Here we look at 9 crystals that contain niobium. Their mean nearest-neighbour distance and formation energy were calculated in UPET with PET-MAD-S 1.6, and the table below shows the results. Only the mean atomic mass stands apart here, as it is obtained from the formula and not from the calculations.

```
crystal,mean nearest-neighbour distance (Å),mean atomic mass (u),formation energy (eV/atom)
ZrNb5N6 (P-6m2),2.213,53.32,-1.44
Ta2NbC3 (P-3m1),2.228,81.81,-0.72
Nb3C2 (P-3m1),2.193,60.55,-0.64
ZrNbSi2 (Immm),2.652,60.08,-0.42
Ta5NbC6 (P-3m1),2.229,89.14,-0.73
TaNb2N3 (P3m1),1.977,68.13,-0.93
NbW2Mo3 (C2/m),2.739,124.74,-0.03
HfNbW2Mo2 (Imm2),2.789,138.50,-0.06
Hf2NbN3 (P-3m1),2.224,81.98,-1.68
```

As for the mean nearest-neighbour distance, the two ends of the range are marked by HfNbW2Mo2 with 2.789 Å and by TaNb2N3 with 1.977 Å. Crystals with a larger mean nearest-neighbour distance tend to have a higher formation energy as well. Contrary to this tendency, Ta5NbC6 has a larger mean nearest-neighbour distance than Nb3C2 (2.229 Å against 2.193 Å), while its formation energy is lower (-0.73 eV/atom against -0.64 eV/atom). ZrNb5N6 and Nb3C2 have nearly equal mean nearest-neighbour distances, 2.213 Å and 2.193 Å, yet quite different formation energies, -1.44 eV/atom and -0.64 eV/atom.